This table collects calculated volume per atom, formation energy and band gap for 9 crystals of space group R3m that contain sulfur, obtained with AM05 in SIESTA. These results do not establish that every crystal listed can be synthesised. Some of the crystals are known only from calculations.

```
crystal	volume per atom (Å³)	formation energy (eV/atom)	band gap (eV)
Mg3Cd4Se5S2	26.93	-0.8615	1.083
AlCuS2	18.54	-0.6397	0.000
ZnCdSeS	24.26	-0.5906	1.272
MnCdSeS	19.45	-0.3885	0.000
CdPbSeS	24.32	-0.5433	0.618
NaBiSeS	25.66	-0.7775	1.320
Mg3Zn4Se5S2	23.68	-0.8743	1.675
Mg3Hg4Se5S2	27.44	-0.6951	0.000
CdHgSeS	27.67	-0.4237	0.000
```

The formation energy tends to fall as the band gap rises across the table. The tendency does not hold for CdPbSeS and Mg3Hg4Se5S2. Although CdPbSeS has a larger band gap, 0.618 eV against 0.000 eV, its formation energy of -0.5433 eV/atom is higher than the -0.6951 eV/atom of Mg3Hg4Se5S2.